Computed band gaps for crystals that contain hafnium

This table brings together 8 crystals that contain hafnium and their band gaps. The numbers come from PBE calculations run in VASP. The structures used here come from an earlier relaxation with PBEsol. The mean atomic mass is not a result of the calculations. It follows directly from the formula. With PBE, calculated band gaps tend to come out smaller than the measured values.

| crystal | mean atomic mass (u) | band gap (eV) |
|---|---|---|
| SrHfO3 (cubic perovskite) | 63 | 3.78 |
| BaSrZrHfO6 (P4_2/mmc) | 59 | 3.47 |
| HfAl2PbO6 (R32) | 54 | 2.38 |
| HfSiGe2O8 (Cmm2) | 40 | 2.31 |
| Ca2HfVO6 (P4/mmm) | 41 | 0.00 |
| Zr2HfMoSi4 (Pmmm) | 71 | 0.00 |
| HfPtSi (Pnma) | 134 | 0.00 |
| ZrHfTi2N4 (Cmmm) | 53 | 0.00 |

We looked for a connection between the mean atomic mass and the band gap in these data, but there is no clear one. Compare HfAl2PbO6 with ZrHfTi2N4: the mean atomic mass is almost equal, 54 u against 53 u, while the band gap is 2.38 eV against 0.00 eV.